Crystals of space group I4/mmm: calculated formation energy and density of states near the Fermi level

The table below lists the formation energy and density of states near the Fermi level of 8 crystals of space group I4/mmm, all of which were calculated with LDA in CP2K.

```
crystal	formation energy (eV/atom)	DOS within 0.2 eV of the Fermi level (states/eV per atom)
LaCd4	-0.27	0.727
CsI3	-1.06	1.112
LaNi2Ge2	-0.67	0.767
LaFe2Si2	-0.61	0.628
ZrAl8	-0.13	0.485
GaSe	-0.41	0.238
LaC2	-0.04	0.292
Ti2Te2C	-0.47	0.920
```

Crystals with a higher formation energy tend to have a lower density of states near the Fermi level, although the trend is not strict. One pair that departs from this trend is ZrAl8 and GaSe. Although the formation energy of ZrAl8 is higher (-0.13 eV/atom compared with -0.41 eV/atom), its density of states near the Fermi level of 0.485 states/eV per atom is higher than the 0.238 states/eV per atom found for GaSe. The formation energy of LaC2, -0.04 eV/atom, is the highest in the set, whereas that of CsI3, -1.06 eV/atom, is the lowest.